# Calculated formation energy, mean nearest-neighbour distance and density for crystals of three elements

I ran PBEsol calculations in VASP on 10 crystals of three elements to get their formation energy, mean nearest-neighbour distance and density. The table gives the results.

| crystal | structure | formation energy (eV/atom) | mean nearest-neighbour distance (Å) | density (g/cm³) |
|---|---|---|---|---|
| Ce3ZrO8 | P4/mmm | -3.5169 | 2.289 | 7.1 |
| Cd2SiO4 | Imma | -1.7141 | 1.918 | 6.3 |
| ZrTa2N3 | P-6m2 | -1.2391 | 2.226 | 12.3 |
| KMgSb | P4/nmm | -0.5898 | 3.141 | 3.3 |
| ZrV2C3 | Immm | -0.5175 | 2.105 | 6.3 |
| ZrPdGe2 | Pmc2_1 | -0.5063 | 2.598 | 8.2 |
| Pb2TeS | P4/mmm | -0.3742 | 3.098 | 8.0 |
| Zr6In2Ni | P-62m | -0.2988 | 2.819 | 7.4 |
| In12FeOs3 | Amm2 | 0.0219 | 2.637 | 9.5 |
| MgSiSb2 | R3m | 0.1227 | 2.611 | 4.0 |

The highest density here belongs to ZrTa2N3, at 12.3 g/cm³. At the other end is KMgSb, with 3.3 g/cm³. As far as I can tell, the formation energy and the density vary independently in this table.